**Poisson's ratio, volume per atom and shear modulus of crystals that contain vanadium**

The table below gives the Poisson's ratio, volume per atom and shear modulus for 9 crystals that contain vanadium. All numbers come from PET-OMat-S calculations run in UPET.

```
crystal               Poisson's ratio  volume per atom (Å³)  shear modulus (GPa)
VFeBi (half-Heusler)           0.4165                  17.4                 25.5
VGaSnC (P3m1)                  0.3427                  17.3                 31.5
GdErV2O8 (I-4m2)               0.3320                  13.8                 47.5
Ti2VMoSi8 (C222)               0.2019                  13.6                123.7
Zr3VB4 (Pm)                    0.1881                  12.5                141.3
TaV4FeO12 (Cmmm)               0.2981                  10.7                101.2
Hf3V5N8 (Pmm2)                 0.2793                   9.8                140.5
TiVCrN3 (P3m1)                 0.2747                   9.0                131.4
VCrN2 (P4/mmm)                 0.3070                   8.8                116.4
```

Most crystals with a higher shear modulus show a lower Poisson's ratio. This does not have to hold for every pair. Comparing Hf3V5N8 and Ti2VMoSi8 shows an exception. The shear modulus is higher for Hf3V5N8 (140.5 GPa) than for Ti2VMoSi8 (123.7 GPa). The Poisson's ratio, however, is higher for Hf3V5N8 (0.2793) than for Ti2VMoSi8 (0.2019). The table spans values of the Poisson's ratio from 0.1881 to 0.4165. The top value is found for VFeBi. The bottom value is found for Zr3VB4.